Density of states near the Fermi level and mean nearest-neighbour distance of crystals of three elements

Here are 18 crystals of three elements with their density of states near the Fermi level and mean nearest-neighbour distance, all calculated with PBEsol in SIESTA 5.4.2.

| crystal | DOS within 0.2 eV of the Fermi level (states/eV per atom) | mean nearest-neighbour distance (Å) |
|---|---|---|
| ScH2Cl (P6/mmm) | 0.09 | 2.1280 |
| CaAl2Si2 (P-3m1) | 0.14 | 2.6042 |
| ZnBe4Cu (F-43m) | 0.14 | 2.2499 |
| Cd2HgH6 (Immm) | 0.17 | 1.9735 |
| Zr4CN3 (Pm-3m) | 0.29 | 2.2965 |
| ZnSiSb2 (P3m1) | 0.29 | 2.5987 |
| HfCrN2 (P4/mmm) | 0.33 | 2.1671 |
| Nb4WC5 (R-3m) | 0.43 | 2.2065 |
| NiCu2Ag (F-43m) | 0.44 | 2.5325 |
| ScInAu2 (Heusler) | 0.44 | 2.9010 |
| ScAlAu2 (Heusler) | 0.44 | 2.8228 |
| Ti2AlCu (P3m1) | 0.56 | 2.6598 |
| AlNi2W (Heusler) | 0.66 | 2.5381 |
| LaGa2Ni (Cmmm) | 0.71 | 2.6106 |
| MnCoSn4 (I422) | 0.73 | 2.7331 |
| TaVRe (Imma) | 0.88 | 2.6667 |
| Ta6PdPt (P4/mmm) | 0.91 | 2.7950 |
| Mn2FePd3 (Cmmm) | 0.92 | 2.6431 |

On the whole, the mean nearest-neighbour distance rises with the density of states near the Fermi level: where the density of states near the Fermi level is higher, the mean nearest-neighbour distance tends to be larger too. Mn2FePd3 and ScInAu2 go against this: Mn2FePd3 has the higher density of states near the Fermi level (0.92 states/eV per atom against 0.44 states/eV per atom), yet its mean nearest-neighbour distance is smaller, 2.6431 Å against 2.9010 Å. The mean nearest-neighbour distance ranges from 1.9735 Å for Cd2HgH6 up to 2.9010 Å for ScInAu2.